**Change in volume per atom and distance to the site's neighbours of nitrogen-doped crystals that contain carbon**

The table below lists 12 nitrogen-doped crystals that contain carbon with their change in volume per atom and distance to the site's neighbours, all of them calculated with r2SCAN in VASP.

| crystal | crystal structure | defect | change in volume (%) | mean distance to neighbours (Å) |
|---|---|---|---|---|
| Y2CS | R-3m | N-doped, cell of 28 atoms | -1.198 | 2.524 |
| Sr2Sc2As2C | P-6m2 | N-doped, cell of 28 atoms | -0.777 | 2.289 |
| Si5C | I-4m2 | N-doped, cell of 30 atoms | -0.168 | 2.071 |
| Si3C | R-3m | N-doped, cell of 32 atoms | 0.533 | 2.049 |
| Al2CO | P-6m2 | N-doped, cell of 32 atoms | 0.233 | 2.023 |
| SiGe5C6 | P31m | N-doped, cell of 36 atoms | 0.158 | 2.002 |
| MoSiC2 | P6_3mc | N-doped, cell of 32 atoms | -0.623 | 1.995 |
| TaSi3C4 | P3m1 | N-doped, cell of 32 atoms | -0.689 | 1.942 |
| SiC | zinc blende | N-doped, cell of 54 atoms | -0.527 | 1.912 |
| HfSiC2 | P3m1 | N-doped, cell of 32 atoms | -0.778 | 1.795 |
| YC2 | I4/mmm | N-doped, cell of 24 atoms | -0.813 | 1.305 |
| RbCOF3 | P2_1/c | N-doped, cell of 24 atoms | 1.337 | 1.302 |

If you run down the column, N-doped Y2CS has the largest distance to the site's neighbours at 2.524 Å, and N-doped RbCOF3 has the smallest at 1.302 Å. In this table the distance to the site's neighbours and the change in volume per atom don't show any clear relation to each other.